This table holds calculated maximum shift of a host atom, defect formation energy and outward shift of the neighbours for 11 point defects in crystals that contain silicon. The method was PET-OMAD-S, run in UPET 0.3.1.

| crystal | crystal structure | defect | max. shift of a host atom (Å) | defect formation energy (eV) | mean outward shift of neighbours (Å) |
|---|---|---|---|---|---|
| SiGe4Sn | Cm | Sn-on-Ge antisite (site 8 of 8), cell of 36 atoms | 0.144 | 0.1 | 0.1 |
| SiGe2Pb3 | P3m1 | Pb vacancy (next to 4 Ge), cell of 23 atoms | 2.989 | 0.7 | -0.9 |
| Si3Ge7 | Imm2 | Ge vacancy (site 3 of 4), cell of 29 atoms | 0.809 | 2.5 | -0.5 |
| Si2Sn | C2/m | Sn-on-Si antisite (next to 3 Si and 1 Sn), cell of 36 atoms | 0.177 | 0.3 | 0.2 |
| SiGe2 | P3m1 | Si vacancy (site 2 of 2), +4.5% biaxial strain in the (0001) plane, cell of 23 atoms | 0.712 | 2.6 | -0.2 |
| Zr2HfTiSi8 | Cm | Ti-on-Zr antisite, cell of 24 atoms | 0.070 | 0.5 | 0.0 |
| Si2Te | – | Si-on-Te antisite, sheet, cell of 24 atoms | 0.767 | 1.3 | -0.1 |
| TiSiGe | C2/c | Ti vacancy, cell of 35 atoms | 0.172 | 3.5 | 0.0 |
| SiGe | P3m1 | Si vacancy (site 1 of 4), cell of 31 atoms | 0.611 | 2.5 | -0.3 |
| TaSi2 | Fddd | Ta vacancy, cell of 35 atoms | 0.171 | 3.3 | -0.1 |
| Si4GeC3 | P-43m | C vacancy, cell of 31 atoms | 0.437 | -0.7 | 0.1 |

The maximum shift of a host atom is largest for the Pb vacancy in SiGe2Pb3 and smallest for the Ti-on-Zr antisite in Zr2HfTiSi8. The values are 2.989 Å and 0.070 Å. Where the outward shift of the neighbours is larger, the maximum shift of a host atom is mostly smaller. Check the Sn-on-Si antisite in Si2Sn and the Ti-on-Zr antisite in Zr2HfTiSi8 for yourself. The Sn-on-Si antisite in Si2Sn has the larger outward shift of the neighbours (0.2 Å, against 0.0 Å for the Ti-on-Zr antisite in Zr2HfTiSi8), yet its maximum shift of a host atom (0.177 Å) is larger than that of the Ti-on-Zr antisite in Zr2HfTiSi8 (0.070 Å).

No charged defects are included. The energies are for atom exchange with the pure elements.